Effective electron mass, minimum direct gap and effective hole mass of crystals that contain zinc

The effective electron mass, minimum direct gap and effective hole mass of 11 crystals that contain zinc fill the table below. None of these numbers is measured. SIESTA computes them all with PBE+D3. The atomic positions and cell shapes are relaxed beforehand with PBEsol.

```
crystal      structure  electron mass (mₑ)  minimum direct gap (eV)  hole mass (mₑ)
ZnSnO3             R32                 0.2                    1.383            1.77
Li2ZnGeO4         C2/m                 0.4                    2.900            1.39
MgZnO2            P3m1                 0.3                    1.766            1.06
MgZn2CdO4         P3m1                 0.2                    0.637            0.75
MgZn3HgS5          R3m                 0.2                    1.208            0.50
MgZn4S5            R3m                 0.2                    2.584            0.50
Zn5SeS4            R3m                 0.2                    1.966            0.42
ZnHgSnS4           I-4                 0.2                    1.513            0.39
MgZnHg2S4         P3m1                 0.1                    0.470            0.33
Zn4TeSeS2         P3m1                 0.1                    0.683            0.30
MgZn2Cd2Te5       Imm2                 0.1                    1.310            0.23
```

Crystals with a larger effective electron mass mostly have a larger effective hole mass as well. Compare MgZnO2 with ZnSnO3. The effective electron mass is larger for MgZnO2, 0.3 mₑ against 0.2 mₑ, and still the effective hole mass of MgZnO2 is smaller: 1.06 mₑ against 1.77 mₑ.

Between MgZn2Cd2Te5, at 0.23 mₑ, and ZnSnO3, at 1.77 mₑ, lie the effective hole masses of all the other crystals. The 4 crystals that contain oxygen have a mean effective hole mass of 1.24 mₑ, while the others average 0.38 mₑ.